**Crystals of space group I-42m that contain oxygen and their density and mean nearest-neighbour distance**

We have now calculated the density and mean nearest-neighbour distance for 15 crystals of space group I-42m that contain oxygen, using PET-OMAD-S in UPET, and the results are collected in the table. The mean atomic mass is given by the formula of each crystal and is not an output of the calculations.

```
crystal,density (g/cm³),mean atomic mass (u),mean nearest-neighbour distance (Å)
HfTi3O8,6.220,37.51,1.891
La2MoO6,5.144,52.20,2.056
ZrHf3O8,9.563,62.89,2.053
Rb3TaO8,4.737,47.11,1.863
CaLi2SiO4,2.984,18.25,1.815
Cs3TaO8,5.309,58.97,1.895
CaLi2GeO4,3.682,23.82,1.890
Zr3HfO8,7.279,48.35,2.061
BaSrZr2O6,5.910,50.34,2.210
LaLuAl2O6,7.345,46.38,1.998
K3NbO8,3.129,28.18,1.828
SrTi2PbO6,6.787,48.65,2.097
LiLaTi2O6,5.007,33.76,2.041
BaSrHf2O6,8.109,67.79,2.197
Hf3TiO8,9.213,59.28,1.966
```

As a rough rule here, the higher the mean atomic mass, the larger the mean nearest-neighbour distance. A case that breaks the pattern is Hf3TiO8 next to Zr3HfO8. Its mean atomic mass is higher, 59.28 u compared with 48.35 u, and still its mean nearest-neighbour distance is smaller, 1.966 Å compared with 2.061 Å. The mean nearest-neighbour distance is largest for BaSrZr2O6 and smallest for CaLi2SiO4, with values of 2.210 Å and 1.815 Å.